Worked example with crystals that contain bromine: minimum optical phonon frequencies

In this example, the unnamed code and r2SCAN+D4 were used to calculate the minimum optical phonon frequencies for 7 crystals that contain bromine, and the results are collected in the table below. The mean atomic mass in the table is not a calculated result. It follows directly from the chemical formula.

```
crystal	structure	mean atomic mass (u)	min. optical phonon at Γ (cm⁻¹)
K4Br3Cl	Im-3m	54	40.92
CaBr2	Pnnm	67	40.81
NaInBr4	P3m1	76	36.76
Rb4Br3Cl	Im-3m	77	30.39
Cs4Br3Cl	Im-3m	101	23.03
AuBr	P4_2/ncm	138	19.76
Bi2SBr2O	P-4m2	104	-96.35
```

As a general pattern, the mean atomic mass tends to be lower where the minimum optical phonon frequency is higher. Some crystals may not follow it. Looking closely, AuBr and Bi2SBr2O do not fit the pattern. The minimum optical phonon frequency is 19.76 cm⁻¹ for AuBr and -96.35 cm⁻¹ for Bi2SBr2O, while the mean atomic mass is 138 u for AuBr and 104 u for Bi2SBr2O, so the mean atomic mass of AuBr is higher. Consider the series K4Br3Cl 40.92 cm⁻¹, Rb4Br3Cl 30.39 cm⁻¹, Cs4Br3Cl 23.03 cm⁻¹. From one crystal to the next, a single element is replaced by the one below it in the same group, and each time the minimum optical phonon frequency decreases. Among these crystals, K4Br3Cl has the highest minimum optical phonon frequency (40.92 cm⁻¹). The lowest value, -96.35 cm⁻¹, is found for Bi2SBr2O.

As a beginner, you may be surprised to see negative phonon frequencies in this table. They are how imaginary frequencies are written, and they show that the structure is not stable in this form.